For 8 crystals of space group P2_1/m, the minimum optical phonon frequency, volume per atom and band gap were calculated with PBEsol in GPAW, and the results are collected in the table.

| crystal | min. optical phonon at Γ (cm⁻¹) | volume per atom (Å³) | band gap (eV) |
|---|---|---|---|
| BaSeS3 | 10.1 | 25.9 | 0.8 |
| AgBi2S3Br | 26.7 | 23.3 | 0.6 |
| LaLuO3 | 77.2 | 14.2 | 3.9 |
| NaHS | 75.2 | 16.5 | 3.1 |
| SiGe | 77.2 | 21.4 | 0.4 |
| NaHO | -359.0 | 10.4 | 3.0 |
| Cs2HfS3 | 42.1 | 28.5 | 1.5 |
| SiGe3 | 51.4 | 22.1 | 0.0 |

No consistent pattern links the volume per atom to the minimum optical phonon frequency in these data.

The band gaps given here come from PBEsol, which usually gives smaller values than measurement. A negative entry in the phonon table should be read as an imaginary frequency. Such a frequency means that this form of the structure is not stable.